Below are 8 films with (010) faces. Their mean nearest-neighbour distance, work function and surface energy come from PBEsol calculations run in the unnamed plane-wave code.

```
crystal	crystal structure	film	mean nearest-neighbour distance (Å)	work function (eV)	surface energy (J/m²)
Zr2HfN3(010)	C2/m	9.6 Å	2.1844	3.1	2.93
ZrTa(010)	Cmmm	9.5 Å	2.8402	4.2	1.82
Al2CuRh(010)	C2/m	7.1 Å	2.5064	4.3	1.84
Ni2SiGe(010)	Pmc2_1	16.9 Å	2.2818	4.5	2.25
TaNb3Ru4(010)	Cmmm	5.9 Å	2.5927	4.5	3.27
NiPdSiGe(010)	Pmn2_1	10.9 Å	2.3718	4.7	1.61
PdGe(010)	Pnma	3.6 Å	2.5018	4.8	1.14
Fe5Ni(010)	Cmmm	7.8 Å	2.4017	5.0	2.75
```

The mean nearest-neighbour distance ranges from 2.1844 Å for Zr2HfN3(010) up to 2.8402 Å for ZrTa(010). Sorted by surface energy, the crystals show no clear pattern in their mean nearest-neighbour distances.